## Density and lattice parameter a for a set of crystals of space group P4/nmm that contain gallium

We calculated the density and lattice parameter a of 8 crystals of space group P4/nmm that contain gallium with PBEsol, using GPAW. The results are given in the table. The mean atomic mass needs no calculation. It follows from the formula.

```
crystal	density (g/cm³)	mean atomic mass (u)	a (Å)
GaBi	9.024	139.4	4.6704
CeGa2Pd2	8.873	98.5	4.2008
BaGa2CdPd	7.335	99.1	4.5332
SrGa2CdPd	7.000	89.2	4.4048
CaGa2CdPd	6.572	79.7	4.2764
NaGa2CdPd	6.147	76.3	4.5470
CaZn2Ga2	5.544	62.1	4.1239
NaAlGa	3.095	39.9	4.0533
```

Of all entries, GaBi has the largest lattice parameter a (4.6704 Å). NaAlGa has the smallest (4.0533 Å). The mean atomic mass and the lattice parameter a tend to rise together. The tendency does not hold for CeGa2Pd2 and NaGa2CdPd. Although the mean atomic mass of CeGa2Pd2 is higher (98.5 u against 76.3 u), its lattice parameter a is smaller (4.2008 Å against 4.5470 Å). In the series CaGa2CdPd 4.2764 Å, SrGa2CdPd 4.4048 Å, BaGa2CdPd 4.5332 Å, the lattice parameter a increases at every step.